Computed minimum direct gap, elastic constant C44, Young's modulus and elastic constant C11 for a set of crystals of three elements

The following data cover 11 crystals of three elements. For each crystal they give the minimum direct gap, elastic constant C44, Young's modulus and elastic constant C11, calculated with PBE in CP2K 2026.2.

| crystal | structure | minimum direct gap (eV) | C44 (GPa) | Young's modulus (GPa) | C11 (GPa) |
|---|---|---|---|---|---|
| Cs2TeI6 | Fm-3m | 1.53 | 4.8 | 10.02 | 11 |
| Cs2HfI6 | Fm-3m | 2.21 | 5.3 | 10.64 | 12 |
| Rb2TeBr6 | Fm-3m | 2.20 | 5.7 | 12.43 | 15 |
| Li3NbS4 | P-43m | 3.03 | 3.6 | 15.68 | 28 |
| Li6HgCl8 | Fm-3m | 2.48 | 19.5 | 37.47 | 39 |
| Cd3Te2Se | P3m1 | 0.21 | 11.7 | 36.00 | 58 |
| Sr4Sb2O | I4/mmm | 1.14 | 24.9 | 68.70 | 85 |
| NaYS2 | R-3m | 3.16 | 24.3 | 75.39 | 107 |
| Li6MoO6 | R-3 | 2.47 | 64.1 | 118.21 | 138 |
| ZrSnO3 | cubic perovskite | 1.74 | 60.2 | 194.20 | 295 |
| ZnGeN2 | R-3m | 0.86 | 29.5 | 199.23 | 390 |

In most cases, a higher Young's modulus goes with a higher elastic constant C11. One exception concerns Li6HgCl8 and Cd3Te2Se. Of the two, Li6HgCl8 has the higher Young's modulus, at 37.47 GPa compared with 36.00 GPa. Its elastic constant C11 of 39 GPa is nevertheless lower than the 58 GPa found for Cd3Te2Se. Of the crystals listed, ZnGeN2 has the highest elastic constant C11, at 390 GPa. The lowest elastic constant C11 belongs to Cs2TeI6, at 11 GPa.